The minimum direct gaps of crystals that contain tin

For 7 crystals that contain tin, we calculated the minimum direct gaps with DSH, using VASP. The results are collected in the table that follows. The atomic positions and cell shapes come from an earlier relaxation with r2SCAN, a different method from the one used for the values themselves. Unlike the other columns, the mean atomic mass requires no calculation of the crystal. The formula alone fixes it.

| crystal | structure | minimum direct gap (eV) | mean atomic mass (u) |
|---|---|---|---|
| Rb2SnCl6 | Fm-3m | 5.78 | 55.82 |
| Ba2TiSnO6 | Fm-3m | 5.51 | 53.72 |
| ZnSnN2 | R-3m | 1.95 | 53.03 |
| SnO2 | Pbcn | 4.33 | 50.24 |
| SnO2 | P1 | 6.69 | 50.24 |
| AgSnBO4 | I-4 | 4.45 | 43.06 |
| SiGeSn2O8 | I-4m2 | 4.72 | 38.84 |

The largest minimum direct gap belongs to SnO2 (P1) (6.69 eV), while ZnSnN2 has the smallest (1.95 eV). Among these crystals, no consistent link between the minimum direct gap and the mean atomic mass stands out.